Crystals that contain oxygen, calculated band gap and volume per atom

This table covers 8 crystals that contain oxygen. Listed are band gap and volume per atom, calculated at the PW91 level with ABINIT. Mean atomic mass comes directly from the chemical formula, not from the calculations.

```
crystal         structure  band gap (eV)  mean atomic mass (u)  volume per atom (Å³)
PbZrO3   cubic perovskite           2.34                  69.3                 14.61
PbTiO3   cubic perovskite           1.70                  60.6                 12.43
PbTiO3               P4mm           1.97                  60.6                 13.94
GeO2               rutile           1.17                  34.9                  9.75
GeO2             P4_2/mnm           1.17                  34.9                  9.75
ZrTiO4              I-4m2           2.22                  33.8                 13.07
LiNbO3                R3c           3.51                  29.6                 10.87
SiO2               rutile           5.19                  20.0                  7.96
```

PbZrO3 has the largest volume per atom, 14.61 Å³, and SiO2 the smallest, 7.96 Å³. Crystals with a larger volume per atom mostly have a higher mean atomic mass as well. The tendency does not hold for ZrTiO4 and GeO2 (rutile). With volume per atom values of 13.07 Å³ and 9.75 Å³, the mean atomic mass of ZrTiO4 is lower: 33.8 u against 34.9 u. Of the crystals, 3 contain lead. Their volume per atom averages 13.66 Å³, against 10.28 Å³ for the remainder.